**Calculated volume per atom, maximum atomic spin moment and formation energy across crystals that contain strontium**

The table below lists the volume per atom, maximum atomic spin moment and formation energy of 17 crystals that contain strontium, all calculated with PBE+U in VASP 6.6.1.

| crystal | structure | volume per atom (Å³) | max. spin moment of an atom (μB) | formation energy (eV/atom) |
|---|---|---|---|---|
| SrCoC2O6 | C2/m | 12.0 | 2.8 | -2.128 |
| SrMn3Sn4O12 | Im-3 | 12.5 | 4.6 | -2.177 |
| SrYNi2O5 | P4/mmm | 12.4 | 1.6 | -2.325 |
| SrVCr2O7 | Pmmn | 14.4 | 2.1 | -2.333 |
| SrV2PbO6 | Amm2 | 14.0 | 1.0 | -2.503 |
| SrMnCrO4 | Pmmn | 13.3 | 3.9 | -2.518 |
| Sr5CoSn3O12 | Cm | 14.8 | 2.6 | -2.582 |
| Sr3FeGe2O8 | C2/c | 14.2 | 3.7 | -2.636 |
| SrCr2P2O8 | P1 | 13.6 | 3.8 | -2.709 |
| SrNb2Cr2O9 | Cmc2_1 | 13.4 | 3.0 | -2.789 |
| BaSr2V2O6 | C2/m | 15.2 | 1.8 | -2.812 |
| Sr3Fe2O5F2 | I4/mmm | 13.9 | 4.2 | -2.853 |
| Sr3TiFeO6 | R-3c | 13.9 | 3.7 | -3.010 |
| Sr3LuFeO6 | R-3c | 14.5 | 4.2 | -3.043 |
| Ba3SrNi4F16 | Cm | 14.9 | 1.8 | -3.283 |
| NaSrMnF6 | C2/c | 15.6 | 3.8 | -3.338 |
| SrEu3Br4F4 | P4mm | 22.6 | 6.7 | -3.352 |

There is a general tendency for the volume per atom to be smaller in crystals whose formation energy is higher. Exceptions exist. For SrVCr2O7, the formation energy is -2.333 eV/atom and the volume per atom 14.4 Å³, for SrNb2Cr2O9 they are -2.789 eV/atom and 13.4 Å³, so the formation energy of SrVCr2O7 is higher while its volume per atom is larger.

A similar formation energy does not guarantee a similar volume per atom. For NaSrMnF6 the values are -3.338 eV/atom and 15.6 Å³, for SrEu3Br4F4 they are -3.352 eV/atom and 22.6 Å³. At the top end of the volume per atom range sits SrEu3Br4F4 with 22.6 Å³, and at the bottom end sits SrCoC2O6 with 12.0 Å³. The 14 crystals that contain oxygen have a mean volume per atom of 13.7 Å³. The rest average 17.7 Å³.